Here we look at 7 films that contain hafnium. The table shows their surface energy and mean nearest-neighbour distance. We calculated these values with PET-MAD-S 1.6, using UPET.

\begin{tabular}{lrrrr}
\hline
crystal & crystal structure & film & surface energy (J/m²) & mean nearest-neighbour distance (Å) \\
\hline
HfSn2(0001) & P6\_222 & 7.6 Å & 1.32 & 2.986 \\
HfTi3(100) & Imm2 & 7.5 Å & 2.08 & 2.828 \\
HfTiSi2(110) & P2\_1/m & 9.0 Å & 2.27 & 2.499 \\
Hf4CdPt(100) & C2/m & 17.3 Å & 2.63 & 2.841 \\
HfPtSi2(010) & Pmc2\_1 & 6.8 Å & 2.92 & 2.506 \\
ZrHf2WC4(010) & C2/m & 4.8 Å & 3.54 & 2.173 \\
HfNbC2(11-20) & P-6m2 & 9.6 Å & 3.56 & 2.178 \\
\hline
\end{tabular}

- Which crystal has the highest surface energy? The answer is HfNbC2(11-20), with 3.56 J/m². The lowest surface energy is found for HfSn2(0001), with 1.32 J/m².
- Now compare the surface energy with the mean nearest-neighbour distance. Crystals with a higher surface energy mostly have a smaller mean nearest-neighbour distance. This is a tendency, not a strict rule.
- The trend has exceptions, and Hf4CdPt(100) and HfTi3(100) are one example. Hf4CdPt(100) has a higher surface energy than HfTi3(100) (2.63 J/m² versus 2.08 J/m²). Still, the mean nearest-neighbour distance of Hf4CdPt(100) is larger (2.841 Å versus 2.828 Å).